Minimum direct gaps of crystals that contain bismuth

We calculate the minimum direct gaps of 14 crystals that contain bismuth. We use PBE and run the calculations in Quantum ESPRESSO. The table below shows the results. PBE+D3(BJ) provides the relaxed structures. The calculations here start from them. No calculation gives the mean atomic mass. We take it from the formula.

| crystal | minimum direct gap (eV) | mean atomic mass (u) |
|---|---|---|
| VBiC2 (R3m) | 0.680 | 70.99 |
| CuBiCl4 (C2/m) | 0.686 | 69.05 |
| AlBiO3 (P4mm) | 2.497 | 56.79 |
| Bi2Se3 (R-3m) | 0.158 | 130.97 |
| AlBiO3 (cubic perovskite) | 2.009 | 56.79 |
| Bi2TeSe2 (R-3m) | 0.531 | 140.70 |
| AlBiO3 (R3c) | 2.990 | 56.79 |
| AuBiH4O4 (P2/m) | 2.636 | 47.40 |
| LiBiBr4 (C2/m) | 2.545 | 89.26 |
| AlBiO3 (R3m) | 2.919 | 56.79 |
| TaBiC2 (R3m) | 1.193 | 103.49 |
| YBiTe3 (R3m) | 0.929 | 136.14 |
| BiSbTeSe2 (R3m) | 0.342 | 123.26 |
| Bi2Te3 (R-3m) | 0.249 | 160.15 |

The minimum direct gap of AlBiO3 (R3c) is 2.990 eV. This is the largest value here. The smallest value belongs to Bi2Se3, at 0.158 eV. Crystals with a larger minimum direct gap mostly have a lower mean atomic mass. An exception is Bi2TeSe2 against Bi2Se3. Its minimum direct gap is larger (0.531 eV against 0.158 eV), yet its mean atomic mass is higher (140.70 u against 130.97 u). The 5 crystals that contain oxygen have a mean minimum direct gap of 2.610 eV. The others have a mean of 0.813 eV.